Lattice parameter a and band gap, computed for crystals of space group Pca2_1

Listed here are 7 crystals of space group Pca2_1 with their lattice parameter a and band gap. The values come from calculations with PBEsol, run in the unnamed code.

```
crystal  a (Å)  band gap (eV)
PdSeS     7.43          0.000
HfSe2     6.62          0.669
HfS2      6.32          0.994
NiBiP     6.00          0.000
ZnAlNO    5.48          2.214
ZrO2      5.26          3.859
HfO2      5.23          4.343
```

A larger band gap goes, on the whole, with a smaller lattice parameter a. Compared with NiBiP, HfSe2 has a larger band gap, 0.669 eV against 0.000 eV. Even so, its lattice parameter a of 6.62 Å is larger than that of NiBiP, 6.00 Å. A mean lattice parameter a of 5.32 Å holds for the 3 crystals that contain oxygen. For the remaining crystals it is 6.59 Å.